### Calculated maximum atomic spin moments for crystals that contain palladium

For 9 crystals that contain palladium, the table gives the maximum atomic spin moments as calculated with LDA in FLEUR MaX-R8.1. The crystal structures were relaxed beforehand with PBEsol, a different method from the one used for these values. The mean atomic mass follows from the chemical formula alone and did not need any calculation.

```
crystal      structure  mean atomic mass (u)  max. spin moment of an atom (μB)
MnPd2             Pnma                  89.3                             3.619
MnFePd6          Fm-3m                  93.7                             3.613
FePd6Pt         P4/mmm                 111.2                             3.157
Mn2Ni4PdPt        Pmmm                  80.8                             3.066
FeCoNiPd          Pmmm                  70.0                             2.772
CrPd3       Cu3Au type                  92.8                             2.498
Cr2Pd3Pt3         Fmmm                 126.1                             2.476
CoPd              P3m1                  82.7                             1.917
Co4PdPt2Ir        P2/m                 115.6                             1.857
```

The maximum atomic spin moment ranges from 1.857 μB for Co4PdPt2Ir to 3.619 μB for MnPd2. Sorting by mean atomic mass does not bring the maximum atomic spin moment into any recognisable order for this set. Take MnFePd6 (mean atomic mass 93.7 u, maximum atomic spin moment 3.613 μB) and CrPd3 (mean atomic mass 92.8 u, maximum atomic spin moment 2.498 μB): nearly the same mean atomic mass, but clearly different maximum atomic spin moment. For the 3 crystals that contain manganese, the maximum atomic spin moment averages 3.433 μB. The other crystals average 2.446 μB.